What follows is a table of net spin moments per atom for 16 crystals that contain cobalt, computed with PBE in SIESTA. For the structures themselves, a prior relaxation with PBEsol was used. Mean atomic mass in the table comes from the formula, not from the calculations.

| crystal | net moment per atom (μB) | mean atomic mass (u) |
|---|---|---|
| RbCoF3 (cubic perovskite) | 0.000 | 40.3 |
| Fe15Co (Pm-3m) | 2.229 | 56.0 |
| Fe7Co4Ni3 (P4/mmm) | 2.024 | 57.3 |
| Fe7Co4Ni3 (Pm) | 1.869 | 57.3 |
| Fe3CoNi8 (Pmmm) | 1.255 | 58.0 |
| Co3NiCu (R3m) | 1.095 | 59.8 |
| TiCoGe (P31m) | 0.080 | 59.8 |
| Co4Cu3 (P3m1) | 0.896 | 60.9 |
| Y2MnCo2Ni (Pmma) | 0.505 | 68.2 |
| Co3Pd (P-3m1) | 1.336 | 70.8 |
| FeCo3Ni3Pt (P-4m2) | 1.230 | 75.5 |
| Fe5Co6NiPt2 (P4mm) | 1.816 | 77.3 |
| CoCu2Ag2 (R3m) | 0.330 | 80.4 |
| Fe2Co2Ni2PdPt (Pmmm) | 1.406 | 81.1 |
| Co2Ni2Pt (R3m) | 0.983 | 86.1 |
| FeCoNiPt (Pmmm) | 1.408 | 92.1 |

Mean atomic mass and net spin moment per atom show no clear relation here. These results say nothing about whether all the crystals can be made, and some of them exist only on paper.